## Calculated density and mean nearest-neighbour distance across crystals of space group R-3m that contain iridium

The table lists the density and mean nearest-neighbour distance of 7 crystals of space group R-3m that contain iridium, which we calculate with PBE in the unnamed plane-wave code. Volumes from PBE tend to come out slightly larger than measured ones, which makes the densities slightly too low.

```
crystal     density (g/cm³)  mean nearest-neighbour distance (Å)
Al4CuIr               6.021                               2.5304
Cu3Ir                12.377                               2.5760
Ni3Ir                12.583                               2.5204
IrMo                 15.900                               2.7592
Mn2HgIr4Ge           15.967                               2.5838
CoIr                 16.120                               2.6049
Ta4Fe2IrOs           16.205                               2.7123
```

Of all entries, IrMo has the largest mean nearest-neighbour distance, at 2.7592 Å, and Ni3Ir has the smallest, at 2.5204 Å. Crystals with a higher density mostly have a larger mean nearest-neighbour distance as well. An exception is CoIr, whose density of 16.120 g/cm³ is higher than that of IrMo (15.900 g/cm³), while its mean nearest-neighbour distance, 2.6049 Å, is smaller than that of IrMo, 2.7592 Å.